**Crystals that contain iodine and their calculated band gaps**

Gathered in the table are 16 crystals that contain iodine, together with their band gaps as calculated with Quantum ESPRESSO 7.5 using PW91. The crystal structures used here had previously been relaxed with PBEsol. The mean atomic mass requires no calculation, since it is fixed by the formula of each crystal.

\begin{tabular}{lrrr}
\hline
crystal & structure & mean atomic mass (u) & band gap (eV) \\
\hline
RbAuI3 & C2/m & 132.6 & 0.47 \\
Hg2AsI & P3m1 & 150.8 & 0.00 \\
K2AgBiI6 & Fm-3m & 115.6 & 0.63 \\
AlTlPt4P3I3 & P3m1 & 123.8 & 0.00 \\
Rb2Au2IBr5 & P1 & 109.1 & 0.33 \\
Tl2Pt4P3I3 & P3m1 & 138.6 & 0.00 \\
RbAuIBr2 & P-1 & 113.8 & 0.22 \\
Cs2SnI6 & Fm-3m & 127.3 & 0.00 \\
Rb2SI3Br3 & R3m & 91.5 & 0.67 \\
Cs2SI3Br3 & R3m & 102.0 & 0.84 \\
Al2Pt4P3I3 & P3m1 & 109.0 & 0.00 \\
Li2CuI3 & P-3m1 & 76.4 & 1.66 \\
RbAuI2Br & P-1 & 123.2 & 0.27 \\
Mg3CdI2N2 & Cmm2 & 58.4 & 1.04 \\
K2AuBiI6 & Fm-3m & 124.6 & 0.00 \\
CsRbSI3Br3 & R3m & 96.8 & 0.76 \\
\hline
\end{tabular}

Those 3 crystals in the table that contain phosphorus show a mean band gap of 0.00 eV, the rest one of 0.53 eV. The data suggest that the band gap is generally smaller in crystals whose mean atomic mass is higher. One departure from the trend concerns RbAuI3 and Al2Pt4P3I3. Although the mean atomic mass of RbAuI3 is higher, at 132.6 u compared with 109.0 u, its band gap is larger, 0.47 eV against 0.00 eV. As is usual for PW91, the calculated band gaps are likely to be smaller than measured values.